Table of minimum optical phonon frequency, Drude plasma energy, c-axis phonon-limited resistivity at 300 K and product of resistivity and mean free path: crystals that contain molybdenum

For this sheet I ran PBEsol calculations in the unnamed code on 14 crystals that contain molybdenum. The table gives the resulting minimum optical phonon frequency, Drude plasma energy, c-axis phonon-limited resistivity at 300 K and product of resistivity and mean free path.

| crystal | structure | min. optical phonon at Γ (cm⁻¹) | Drude plasma energy (eV) | c-axis phonon-limited resistivity at 300 K (μΩ cm) | resistivity × mean free path (×10⁻¹⁶ Ω m²) |
|---|---|---|---|---|---|
| ZrMoN2 | P-6m2 | 134.32 | 3.392 | 96.0 | 13.433 |
| NbMo2CN2 | P3m1 | 159.24 | 3.988 | 34.2 | 13.413 |
| W2Mo3 | I4/mmm | 108.77 | 8.044 | 6.0 | 6.839 |
| Ti2Mo2CN | I-4m2 | 136.27 | 3.408 | 81.9 | 11.018 |
| CoMoSi4 | P4/mmm | 160.48 | 4.035 | 41.9 | 19.571 |
| Ta2MoN3 | P-6 | 142.13 | 4.245 | 47.2 | 12.340 |
| W4Mo | R-3m | 163.20 | 7.767 | 5.4 | 7.697 |
| Pd3Mo | I4/mmm | 145.77 | 4.697 | 36.2 | 9.725 |
| W2MoC3 | P-6m2 | 152.54 | 3.635 | 11.6 | 21.007 |
| Nb2MoCN2 | P3m1 | 175.05 | 2.370 | 68.1 | 28.228 |
| NbMo2 | P-3m1 | 203.98 | 8.169 | 4.2 | 6.810 |
| HfMoPC | P3m1 | 131.12 | 3.198 | 282.0 | 17.905 |
| TaWMoAs3 | P3m1 | 111.84 | 4.279 | 17.8 | 13.150 |
| WMoGeC | P3m1 | 157.12 | 4.104 | 13.5 | 15.048 |

The c-axis phonon-limited resistivity at 300 K and the Drude plasma energy tend to move in opposite directions: where the c-axis phonon-limited resistivity at 300 K is higher, the Drude plasma energy is mostly lower. I note an exception in Ta2MoN3 and W2MoC3: Ta2MoN3 has the higher c-axis phonon-limited resistivity at 300 K (47.2 μΩ cm, against 11.6 μΩ cm for W2MoC3), while its Drude plasma energy of 4.245 eV is higher than the 3.635 eV of W2MoC3.

Likewise, Pd3Mo has a higher c-axis phonon-limited resistivity at 300 K than WMoGeC (36.2 μΩ cm against 13.5 μΩ cm), but I find its Drude plasma energy to be higher: 4.697 eV against 4.104 eV. The c-axis phonon-limited resistivity at 300 K ranges from 4.2 μΩ cm for NbMo2 up to 282.0 μΩ cm for HfMoPC.